The following table contains the lattice parameter b, density of states near the Fermi level and mean nearest-neighbour distance of 10 crystals of space group P2/m. These values were obtained by calculation with LDA, run in GPAW 26.7.0.

\begin{tabular}{lrrr}
\hline
crystal & b (Å) & DOS within 0.2 eV of the Fermi level (states/eV per atom) & mean nearest-neighbour distance (Å) \\
\hline
NbCrC & 2.95 & 0.6 & 1.9962 \\
NbVC & 3.01 & 0.4 & 2.0413 \\
CrMoSe2C2 & 3.02 & 0.5 & 2.0722 \\
PtSnS4 & 3.70 & 0.1 & 2.3952 \\
AgMo3 & 4.36 & 0.7 & 2.5948 \\
TiNbMo2 & 4.34 & 1.1 & 2.6756 \\
TiW3 & 4.40 & 0.8 & 2.6758 \\
TaMo5 & 4.42 & 0.5 & 2.6810 \\
TaW5 & 4.45 & 0.4 & 2.6996 \\
TaNbMo2 & 4.42 & 0.6 & 2.7204 \\
\hline
\end{tabular}

A larger lattice parameter b was usually found in the crystals whose mean nearest-neighbour distance was larger. One exception was TiNbMo2, whose mean nearest-neighbour distance of 2.6756 Å was larger than the 2.5948 Å of AgMo3, while its lattice parameter b, 4.34 Å, was smaller than that of AgMo3, 4.36 Å. The largest mean nearest-neighbour distance in the table was that of TaNbMo2 (2.7204 Å), and the smallest was that of NbCrC (1.9962 Å).